Films that contain oxygen: minimum direct gap, ionisation energy and electron affinity

For 6 films that contain oxygen we give the minimum direct gap, ionisation energy and electron affinity. All values were computed with PBE+U using VASP 6.6.1. The crystal structures had previously been relaxed with PBEsol.

```
crystal         crystal structure    film  minimum direct gap (eV)  ionisation energy (eV)  electron affinity (eV)
ZnSnO3(001)                  C2/m   5.9 Å                     2.16                     7.6                    5.54
ZnCdO2(100)                Pmn2_1  10.2 Å                     1.02                     6.0                    4.98
ZnO(10-10)               wurtzite  11.2 Å                     1.45                     6.2                    4.73
V2O5(010)                    Pmmn   5.8 Å                     2.20                     6.6                    4.72
TiO2(001)                  rutile   7.4 Å                     2.06                     5.6                    3.64
Mg2ZnO3(11-20)              P-3m1   9.0 Å                     1.66                     4.9                    3.21
```

The extremes of electron affinity are ZnSnO3(001) with 5.54 eV and Mg2ZnO3(11-20) with 3.21 eV. On the whole, the ionisation energy is higher where the electron affinity is larger. Compare ZnCdO2(100) with V2O5(010): the electron affinity is 4.98 eV and 4.72 eV respectively, so ZnCdO2(100) has the larger electron affinity, yet its ionisation energy is lower (6.0 eV against 6.6 eV).